# Calculated density and volume per atom for crystals that contain selenium

Using SevenNet with SevenNet-0, we computed the density and volume per atom of 14 crystals that contain selenium. The table summarizes the results. The mean atomic mass column is taken from the formulas rather than computed.

```
crystal      structure  density (g/cm³)  volume per atom (Å³)  mean atomic mass (u)
Pb4Se3S           R-3m              7.8                 29.34                137.22
MgPb4Te2Se3         Cm              7.3                 30.40                134.52
Sn4TeSe2S         Pmmm              5.8                 28.26                 99.06
ZnCdTeSe          Pmm2              5.4                 29.63                 96.09
TaNbSe5           I4mm              3.9                 40.73                 95.53
Cs2Ni2PdSe4       C2/m              5.2                 28.51                 89.50
Ge2SnSe3            Cm              5.3                 26.14                 83.48
La4TeSeO4         P2/m              6.2                 21.96                 82.62
Sc2GeTe2Se2      I-4m2              5.1                 26.63                 82.24
ZrZnCu2Se4       I-42m              5.2                 23.91                 74.95
MgZnGeSe4         C2/m              4.6                 24.87                 68.31
MgCd2SeS2         P3m1              4.1                 26.44                 65.37
KCu2Se2         I4/mmm              5.0                 21.72                 64.83
Ni2SeS           P-6m2              6.7                 14.07                 57.10
```

- Of all entries, TaNbSe5 has the largest volume per atom, at 40.73 Å³, and Ni2SeS the smallest, at 14.07 Å³.
- On the whole, entries whose mean atomic mass is higher also show a larger volume per atom.
- Compare La4TeSeO4 and MgCd2SeS2: La4TeSeO4 has the higher mean atomic mass, 82.62 u against 65.37 u, yet its volume per atom of 21.96 Å³ is smaller than the 26.44 Å³ found for MgCd2SeS2.
- Here too the tendency fails, for Pb4Se3S and TaNbSe5. Pb4Se3S has the higher mean atomic mass (137.22 u against 95.53 u), and still its volume per atom is smaller (29.34 Å³ against 40.73 Å³ for TaNbSe5).
- With almost equal mean atomic masses, 96.09 u for ZnCdTeSe and 95.53 u for TaNbSe5, the two still differ clearly in volume per atom: 29.63 Å³ against 40.73 Å³.